### Work function and mean nearest-neighbour distance across films that contain silicon

The work function and mean nearest-neighbour distance shown below for 7 films that contain silicon were calculated with r2SCAN, with every run done in the unnamed code.

```
crystal           crystal structure                     film  work function (eV)  mean nearest-neighbour distance (Å)
NiPtSiGe(010)                P2_1/m                    5.4 Å               4.787                                2.300
MoSiSn(0001)                 P3_212                    7.0 Å               4.295                                2.551
PtSi(001)                      Pnma                   15.0 Å               4.870                                2.402
Pt6Si3GeSn2(100)                  –   8 Å, Sn at the surface               4.437                                2.467
HfTi2TaSi4(010)                   –  10 Å, Hf at the surface               3.844                                2.476
IrRuSi2(110)                      –  15 Å, Ru at the surface               4.846                                2.463
NiSi(100)                      Pnma                   10.4 Å               4.941                                2.260
```

On the whole, the larger the mean nearest-neighbour distance, the smaller the work function. The rule does not hold for every pair. Although MoSiSn(0001) has the larger mean nearest-neighbour distance (2.551 Å, compared with 2.476 Å for HfTi2TaSi4(010)), its work function of 4.295 eV is larger than the 3.844 eV of HfTi2TaSi4(010). NiSi(100) and MoSiSn(0001) mark the lower and upper limits of the mean nearest-neighbour distance, with 2.260 Å and 2.551 Å respectively.